The table below holds 8 crystals that contain scandium. Its columns give the effective electron mass, formation energy, mean nearest-neighbour distance and minimum direct gap. The values come from calculations with BLYP in SIESTA. These results do not tell us which crystals can be made. Some of the crystals exist only on paper.

```json
[
  {"crystal": "Sc3BiO6 (R3)", "electron mass (mₑ)": 1.41, "formation energy (eV/atom)": -3.07, "mean nearest-neighbour distance (Å)": 2.127, "minimum direct gap (eV)": 3.1},
  {"crystal": "ScTaPd2Si2 (R3m)", "electron mass (mₑ)": 1.10, "formation energy (eV/atom)": -0.55, "mean nearest-neighbour distance (Å)": 2.597, "minimum direct gap (eV)": 1.2},
  {"crystal": "ScTaPd2Ge2 (R3m)", "electron mass (mₑ)": 1.06, "formation energy (eV/atom)": -0.54, "mean nearest-neighbour distance (Å)": 2.634, "minimum direct gap (eV)": 1.2},
  {"crystal": "ScGa2BiO6 (R3)", "electron mass (mₑ)": 0.79, "formation energy (eV/atom)": -2.02, "mean nearest-neighbour distance (Å)": 2.039, "minimum direct gap (eV)": 2.7},
  {"crystal": "ScTaPd2Pb2 (R3m)", "electron mass (mₑ)": 0.60, "formation energy (eV/atom)": -0.27, "mean nearest-neighbour distance (Å)": 2.780, "minimum direct gap (eV)": 0.9},
  {"crystal": "Ca2ScNbO6 (P4/mmm)", "electron mass (mₑ)": 0.43, "formation energy (eV/atom)": -3.24, "mean nearest-neighbour distance (Å)": 2.140, "minimum direct gap (eV)": 1.4},
  {"crystal": "ScAl2GaN4 (Pm)", "electron mass (mₑ)": 0.32, "formation energy (eV/atom)": -1.45, "mean nearest-neighbour distance (Å)": 1.954, "minimum direct gap (eV)": 3.3},
  {"crystal": "ScInN2 (Cm)", "electron mass (mₑ)": 0.18, "formation energy (eV/atom)": -0.91, "mean nearest-neighbour distance (Å)": 2.299, "minimum direct gap (eV)": 1.4}
]
```

The effective electron mass and the mean nearest-neighbour distance show no clear relation in this table.